## Table of surface energy and work function for films with (010) faces

This table holds surface energy and work function for 15 films with (010) faces. The values come from PBEsol calculations run in GPAW.

```
crystal       crystal structure    film  surface energy (J/m²)  work function (eV)
Ni3Pd(010)               P2_1/m   5.4 Å                   2.32                4.98
Al3Ni(010)                 C2/m   8.3 Å                   1.31                4.35
Ru2AsP(010)              Pmn2_1   5.6 Å                   2.14                4.64
HfPtSi(010)                Pnma   3.9 Å                   2.31                4.48
TiAs2(010)                 Pnnm   3.3 Å                   1.03                4.32
Si2GeC(010)                  Cm   5.2 Å                   0.99                4.67
NbAl6W(010)                C2/m   9.7 Å                   1.93                4.44
TiPtSi2(010)             Pmn2_1   5.5 Å                   1.84                4.15
TaNbSb2(010)               Imm2   5.6 Å                   1.82                4.25
HfTaSi(010)                Pnma   3.6 Å                   2.69                3.74
ZrTiSi4(010)               Amm2   7.2 Å                   2.14                4.40
TiIrSi2(010)             Pmc2_1   4.6 Å                   1.71                4.83
TaNbP2(010)                Imm2   6.6 Å                   2.95                4.80
GaIn2(010)                 Fmmm   7.2 Å                   0.45                4.11
IrAs2(010)               P2_1/c  12.2 Å                   1.61                4.95
```

For these crystals, the surface energy and the work function show no evident connection. Of all entries, Ni3Pd(010) has the largest work function (4.98 eV) and HfTaSi(010) the smallest work function (3.74 eV).